# Results for point defects in crystals that contain aluminium: substitution energy, density of states near the Fermi level and distance to the site's neighbours

The following table contains 14 point defects in crystals that contain aluminium. For each, the substitution energy, density of states near the Fermi level and distance to the site's neighbours were computed with PBEsol in the unnamed code.

```
crystal	crystal structure	defect	substitution energy (eV)	DOS within 0.4 eV of the Fermi level (states/eV per atom)	mean distance to neighbours (Å)
NbAl2Ni	I-4m2	Si-doped, cell of 36 atoms	-0.371	0.8	2.7119
Ti3AlC	Pm-3m	Nb-doped, cell of 40 atoms	0.620	0.7	2.1372
TiAl4Mo	Amm2	Si-doped, cell of 36 atoms	-0.121	0.6	2.7798
Ba3Al3Ga2	P6_3/mmc	La-doped, cell of 32 atoms	-0.484	0.5	3.4874
Al3NiCuPt	R3m	Au-doped, cell of 24 atoms	-0.123	0.5	2.7774
Sr2AlGa3Au4	C222	Pd-doped, cell of 30 atoms	-0.163	0.5	2.5191
Ti2AlC	P6_3/mmc	N-doped, cell of 32 atoms	-2.261	0.4	2.0706
AlCo2Si2	P-3m1	Sb-doped, cell of 45 atoms	1.685	0.3	2.6588
Ti6AlSiC4	P-6m2	B-doped, cell of 48 atoms	1.390	0.3	2.1640
MgAl2Cu	Cmcm	Cd-doped, cell of 48 atoms	0.609	0.3	2.9855
Al6NiPt3	P3m1	Pd-doped, cell of 30 atoms	0.502	0.2	2.6832
Al6Ni2CuPt	P3m1	Si-doped, cell of 30 atoms	0.259	0.2	2.3948
AlCu	C2/m	Ag-doped, cell of 30 atoms	0.600	0.2	2.6475
Al4NiPt3	R3	Li-doped, cell of 32 atoms	0.166	0.2	2.6576
```

The largest distance to the site's neighbours in the table belongs to La-doped Ba3Al3Ga2 (3.4874 Å), the smallest to N-doped Ti2AlC (2.0706 Å). For the crystals listed, the distance to the site's neighbours gives no reliable indication of the substitution energy. With a distance to the site's neighbours of 2.7119 Å, Si-doped NbAl2Ni is close to Sb-doped AlCo2Si2 (2.6588 Å). Their substitution energies, however, are clearly different: -0.371 eV for Si-doped NbAl2Ni and 1.685 eV for Sb-doped AlCo2Si2. Only neutral defects are considered, and the energies refer to exchange of atoms with the pure elements.